Calculations with PBEsol in VASP gave the effective hole mass, band gap and mean nearest-neighbour distance of 9 crystals of space group Fmm2 that contain arsenic. The table shows the results.

```
crystal      hole mass (mₑ)  band gap (eV)  mean nearest-neighbour distance (Å)
Al4In4Sb7As            0.08           0.40                                2.659
Al8Sb7As               0.18           1.04                                2.607
Al2In2Sb3As            0.08           0.39                                2.604
Al2In2SbAs3            0.09           0.43                                2.539
Al2Ga2SbAs3            0.13           0.57                                2.480
AlIn3As2P2             0.12           0.59                                2.469
Al2In2As3P             0.14           0.85                                2.461
Al2In2AsP3             0.22           1.28                                2.431
Al8SbAs4PN2            0.26           0.45                                2.273
```

The mean nearest-neighbour distance is largest for Al4In4Sb7As, at 2.659 Å. It is smallest for Al8SbAs4PN2, at 2.273 Å. Crystals with a larger effective hole mass mostly have a smaller mean nearest-neighbour distance. An exception is Al8Sb7As. Its effective hole mass of 0.18 mₑ is larger than the 0.12 mₑ of AlIn3As2P2. Its mean nearest-neighbour distance of 2.607 Å is larger than the 2.469 Å of AlIn3As2P2.